The following table holds results for 9 crystals of three elements, namely their density, mean nearest-neighbour distance and formation energy. These were computed with LDA in SIESTA 5.4.2.

| crystal | structure | density (g/cm³) | mean nearest-neighbour distance (Å) | formation energy (eV/atom) |
|---|---|---|---|---|
| VWN | R3m | 12.587 | 2.0412 | -0.91 |
| NbBiI | P3m1 | 8.869 | 2.8517 | -0.20 |
| LiGa2Rh | Heusler | 7.861 | 2.5764 | -0.59 |
| PbSnS2 | R-3m | 6.617 | 2.8865 | -0.63 |
| Sb3Se2S | P-3m1 | 6.299 | 2.8984 | -0.13 |
| KTaO3 | Pnma | 6.194 | 2.0535 | -2.88 |
| CaRuO3 | Cmcm | 5.897 | 2.0312 | -2.32 |
| TaNbSe5 | P2/m | 5.790 | 2.4659 | -0.37 |
| Ti3NbSi8 | C222 | 4.660 | 2.5143 | -0.68 |

In this table, a larger mean nearest-neighbour distance mostly goes along with a higher formation energy. TaNbSe5 and PbSnS2 are one counterexample. The mean nearest-neighbour distance of PbSnS2 (2.8865 Å) is larger than that of TaNbSe5 (2.4659 Å), but the formation energy of PbSnS2 (-0.63 eV/atom) is lower than that of TaNbSe5 (-0.37 eV/atom). The 3 crystals that contain niobium have a mean formation energy of -0.42 eV/atom, against -1.24 eV/atom for the rest. The highest formation energy in the table belongs to Sb3Se2S (-0.13 eV/atom), and the lowest to KTaO3 (-2.88 eV/atom). The crystals VWN and KTaO3 have nearly the same mean nearest-neighbour distance, 2.0412 Å and 2.0535 Å, but clearly different values of the formation energy, -0.91 eV/atom and -2.88 eV/atom.